Density, lattice parameter a and density of states at the Fermi level of crystals with the fluorite structure

Quantum ESPRESSO 7.5 calculations at the PBEsol level were carried out for 6 crystals with the fluorite structure, and the resulting density, lattice parameter a and density of states at the Fermi level are tabulated below.

```
crystal  density (g/cm³)  a (Å)  DOS at the Fermi level (states/eV per atom)
GeO2               6.379   4.78                                        0.031
CoSi2              5.106   5.31                                        0.338
NiSi2              4.870   5.39                                        0.296
RuSi2              5.858   5.63                                        0.853
TiSi2              3.409   5.87                                        1.250
ZrS2               4.352   6.19                                        0.162
```

- Where the lattice parameter a is larger, the density is, as a rule, lower.
- An exception is formed by RuSi2 and CoSi2: the lattice parameter a of RuSi2 (5.63 Å) is larger than that of CoSi2 (5.31 Å), yet its density (5.858 g/cm³) is higher than that of CoSi2 (5.106 g/cm³).
- Among the crystals listed, ZrS2 has the largest lattice parameter a, at 6.19 Å, and GeO2 the smallest, at 4.78 Å.